We look at 8 crystals that contain gallium. Their density and volume per atom were calculated with PBEsol. The code was GPAW. The mean atomic mass is not a calculated result. It follows from the formula.

```
crystal	structure	density (g/cm³)	volume per atom (Å³)	mean atomic mass (u)
Cr4GaTlC2	P-6m2	8.9	11.7	63
ZrGaNi	P-62m	8.0	15.3	73
Ga2SbCl	R-3m	5.2	23.8	74
Ga2Ag2Se3S	C2	5.5	23.5	78
Ga2InAs3	C222_1	5.4	24.6	80
MnGa3Co3Pb	R3	9.7	13.9	81
Hf4ZnAl2Ga4Ag	P-1	10.1	16.7	102
Al2Ga2CdHgTe8	C2	5.7	31.5	109
```

Crystals with a higher density mostly have a smaller volume per atom. Compare Hf4ZnAl2Ga4Ag with Cr4GaTlC2. Hf4ZnAl2Ga4Ag has the higher density: 10.1 g/cm³ against 8.9 g/cm³. Its volume per atom is larger, though: 16.7 Å³ against 11.7 Å³.

The mean atomic mass of Hf4ZnAl2Ga4Ag is 102 u. For Cr4GaTlC2 it is 63 u. This is why Hf4ZnAl2Ga4Ag is the denser crystal, even with the larger volume per atom. Density depends only on these two quantities. Al2Ga2CdHgTe8 and Ga2SbCl are another exception. The density of Al2Ga2CdHgTe8 is higher, 5.7 g/cm³ against 5.2 g/cm³. Yet its volume per atom is larger: 31.5 Å³ against 23.8 Å³. Density is mean atomic mass divided by volume per atom. Al2Ga2CdHgTe8 has the larger volume per atom, but also the heavier atoms: 109 u against 74 u for Ga2SbCl. The mass wins, and Al2Ga2CdHgTe8 is denser.